### Crystals that contain silicon: calculated formation energy and minimum direct gap

Below are 16 crystals that contain silicon. For each one, SIESTA 5.4.2 calculations at the PBE level give the formation energy and minimum direct gap shown.

\begin{tabular}{lrr}
\hline
crystal & formation energy (eV/atom) & minimum direct gap (eV) \\
\hline
SiGe (Pmna) & 0.02 & 0.6 \\
Cu4SiCS6 (C2) & -0.14 & 0.9 \\
HfSiSn2O8 (Cmmm) & -2.22 & 1.6 \\
ZrSiO4 (P2\_1) & -3.00 & 4.7 \\
CdSiO3 (Pmn2\_1) & -1.75 & 1.7 \\
Si7Ge5 (Cm) & 0.02 & 0.6 \\
ZrSiGe2O8 (Immm) & -2.10 & 1.8 \\
NbSi2BiO8 (I-4m2) & -2.22 & 1.1 \\
Ti3Si3N8 (P-6) & -1.29 & 2.1 \\
SiPbO3 (cubic perovskite) & -1.87 & 3.0 \\
SiSn (zinc blende) & 0.15 & 0.4 \\
Cd4SiSnO8 (P2/m) & -1.59 & 0.6 \\
TiSiC2 (Pm) & -0.13 & 1.3 \\
Zr3Si3N8 (Imm2) & -1.19 & 1.2 \\
Si3Ge (P2/m) & 0.02 & 0.6 \\
HfSi4C5 (R3m) & -0.13 & 1.3 \\
\hline
\end{tabular}

The formation energy and the minimum direct gap mostly move in opposite directions: where the formation energy is higher, the minimum direct gap is usually smaller. Ti3Si3N8 and NbSi2BiO8 go against the tendency. The formation energy of Ti3Si3N8 is higher (-1.29 eV/atom, compared with -2.22 eV/atom), and still its minimum direct gap is larger: 2.1 eV compared with 1.1 eV.

The minimum direct gap ranges from 0.4 eV for SiSn up to 4.7 eV for ZrSiO4. Averaged over the 3 crystals that contain zirconium, the minimum direct gap comes to 2.6 eV. The other crystals give a mean of 1.2 eV.